In Quantum ESPRESSO, with PBE, the densities of states near the Fermi level were calculated for 8 crystals of space group P-6m2, and the table reports the results. Structures used here come from an earlier relaxation with rev-vdW-DF2. The column of mean atomic mass needs no calculation, since it follows from the formula.

| crystal | DOS within 0.2 eV of the Fermi level (states/eV per atom) | mean atomic mass (u) |
|---|---|---|
| BeSiP2 | 0.5 | 24.8 |
| BeSiAs2 | 0.5 | 46.7 |
| TiReS4 | 0.7 | 60.4 |
| TiWP2I2 | 1.3 | 91.2 |
| TiReSe4 | 0.7 | 91.7 |
| CrWP2I2 | 0.6 | 91.9 |
| WSnSe4 | 0.3 | 103.1 |
| TiReTe4 | 0.7 | 124.1 |

In this table, the mean atomic mass and the density of states near the Fermi level show no clear relation.